For 10 crystals that contain sodium, the band gaps were calculated with PBE using CP2K. The results are tabulated below. Structures used here came from an earlier relaxation with PBEsol. Mean atomic mass was not a result of the runs. It was worked out from each formula.

| crystal | band gap (eV) | mean atomic mass (u) |
|---|---|---|
| Na2OsBr3Cl3 (Fmm2) | 0.00 | 65 |
| Na2ScBiSb (P4/nmm) | 0.00 | 84 |
| Na3ClF2 (Immm) | 4.82 | 24 |
| NaLiTiMoO6 (R3) | 2.41 | 27 |
| Na2S (Pnma) | 2.27 | 26 |
| BaNaP (P-62m) | 0.82 | 64 |
| Na6TeC (P-6m2) | 0.00 | 35 |
| NaRePb2O6 (Fm-3m) | 1.46 | 72 |
| NaLiMo2O4 (C2/m) | 0.00 | 36 |
| Na2S (antifluorite) | 2.54 | 26 |

A larger band gap tended to go with a lower mean atomic mass in this table. Against this tendency, the mean atomic mass of NaRePb2O6 (72 u) was higher than that of Na6TeC (35 u), even though NaRePb2O6 had the larger band gap (1.46 eV against 0.00 eV).